## Computed band gap and density in a set of crystals that contain oxygen

Calculations with PBE in VASP 6.6.1 gave the band gap and density of 11 crystals that contain oxygen, which are collected in the table. The mean atomic mass requires no calculation of the kind described here. It is fixed by the formula.

| crystal | structure | band gap (eV) | mean atomic mass (u) | density (g/cm³) |
|---|---|---|---|---|
| Li2CO3 | P6_3/m | 4.982 | 12 | 2.200 |
| NbAlO4 | Pmma | 3.286 | 31 | 3.801 |
| ScAlO3 | R-3 | 4.361 | 24 | 3.866 |
| HfSn3S4O4 | Cmmm | 0.000 | 61 | 5.787 |
| YGaIn2O6 | R3 | 2.002 | 48 | 6.274 |
| Zn2CdSnO4 | C2/m | 0.836 | 53 | 6.744 |
| ZrAl2PbO6 | P4/mmm | 1.871 | 45 | 7.119 |
| NbW2O8 | Cmmm | 0.000 | 54 | 7.496 |
| BaYAu2O5 | P4/mmm | 0.000 | 78 | 8.108 |
| TiAlBi2O6 | P4/mmm | 0.000 | 59 | 8.296 |
| Hf3TiO8 | P4/mmm | 1.410 | 59 | 9.337 |

Among these crystals the density is highest for Hf3TiO8 (9.337 g/cm³) and lowest for Li2CO3 (2.200 g/cm³). A higher density mostly goes together with a higher mean atomic mass in this table. ZrAl2PbO6 and HfSn3S4O4 do not follow the tendency. The density is 7.119 g/cm³ for ZrAl2PbO6 and 5.787 g/cm³ for HfSn3S4O4, so higher for ZrAl2PbO6, while the mean atomic mass of ZrAl2PbO6 (45 u) is lower than that of HfSn3S4O4 (61 u). That HfSn3S4O4 is less dense than ZrAl2PbO6, while having the heavier atoms, is explained by the space those atoms occupy. The volume per atom is 17.382 Å³, compared with 10.458 Å³ in ZrAl2PbO6, and this outweighs the difference in mass.